We look at the volume per atom and formation energy of 11 crystals that contain bismuth. The numbers are calculated, not measured. The method is MACE-MPA-0, and the program is MACE. The column for mean atomic mass comes from the chemical formula alone.

| crystal | volume per atom (Å³) | formation energy (eV/atom) | mean atomic mass (u) |
|---|---|---|---|
| PdPt3Bi8 (R-3) | 26.577 | -0.26 | 197 |
| BaMnPbBi (Imm2) | 33.487 | -0.20 | 152 |
| NiAuSn6Bi2 (C2) | 25.947 | -0.06 | 139 |
| SrMg2Bi2 (P-3m1) | 32.588 | -0.59 | 111 |
| LiZn4Bi2P (P4/mmm) | 27.798 | 0.01 | 90 |
| Ga6BiSbAs4 (P-4m2) | 26.148 | -0.23 | 87 |
| BiO2 (fluorite) | 14.248 | -1.08 | 80 |
| Ga7BiAs3N3 (R3m) | 19.723 | -0.08 | 69 |
| NaHf2BiO6 (I-42m) | 13.465 | -2.80 | 68 |
| LiHf2BiO6 (I-42m) | 13.284 | -2.77 | 67 |
| La2AlBiO6 (R-3) | 14.025 | -2.84 | 61 |

BaMnPbBi has the largest volume per atom here, 33.487 Å³. LiHf2BiO6 has the smallest, 13.284 Å³. The volume per atom and the mean atomic mass tend to go together. A larger volume per atom mostly comes with a higher mean atomic mass. One exception is SrMg2Bi2 against PdPt3Bi8. SrMg2Bi2 has the larger volume per atom (32.588 Å³ against 26.577 Å³). Yet its mean atomic mass is lower: 111 u against 197 u. PdPt3Bi8 and Ga6BiSbAs4 have nearly the same volume per atom: 26.577 Å³ and 26.148 Å³. Their mean atomic mass differs clearly: 197 u against 87 u.